Surface energy and mean nearest-neighbour distance of films that contain tungsten

Using PBEsol in VASP 6.6.1, we computed the surface energy and mean nearest-neighbour distance of 14 films that contain tungsten. The table summarizes what came out.

\begin{tabular}{lrrrr}
\hline
crystal & crystal structure & film & surface energy (J/m²) & mean nearest-neighbour distance (Å) \\
\hline
TaWMo(010) & Fmm2 & 9.1 Å & 3.10 & 2.71 \\
NbW3(010) & Cmmm & 9.0 Å & 3.28 & 2.70 \\
WMo2(001) & Fmmm & 20.2 Å & 3.17 & 2.68 \\
IrW(100) & Pmma & 11.1 Å & 3.03 & 2.66 \\
W2Mo3(100) & C2/m & 19.2 Å & 3.41 & 2.65 \\
WMo5(100) & C2/m & 11.5 Å & 3.31 & 2.61 \\
WMo(100) & Cmmm & 6.3 Å & 3.94 & 2.59 \\
VWSi3Ge(010) & Amm2 & 6.8 Å & 2.25 & 2.52 \\
WMoSi4(010) & Cmmm & 7.8 Å & 2.66 & 2.52 \\
ZrWC2(11-20) & P-6m2 & 6.1 Å & 2.67 & 2.08 \\
WSO(100) & Cmmm & 10.4 Å & 1.06 & 2.08 \\
HfWO4(101) & P4/mmm & 8.6 Å & 1.07 & 2.06 \\
IrWO4(100) & Cmmm & 13.1 Å & 1.80 & 1.94 \\
RuWO4(010) & Cmmm & 3.4 Å & 0.92 & 1.94 \\
\hline
\end{tabular}

The surface energy spans a range from 0.92 J/m² for RuWO4(010) up to 3.94 J/m² for WMo(100). The table shows a positive tendency between mean nearest-neighbour distance and surface energy. A larger mean nearest-neighbour distance mostly comes with a higher surface energy. When TaWMo(010) and WMo(100) are compared, the tendency is reversed: TaWMo(010) has the larger mean nearest-neighbour distance, 2.71 Å against 2.59 Å, yet its surface energy is lower, 3.10 J/m² against 3.94 J/m². For the 4 crystals that contain oxygen, the mean surface energy comes to 1.21 J/m². For all others it comes to 3.08 J/m².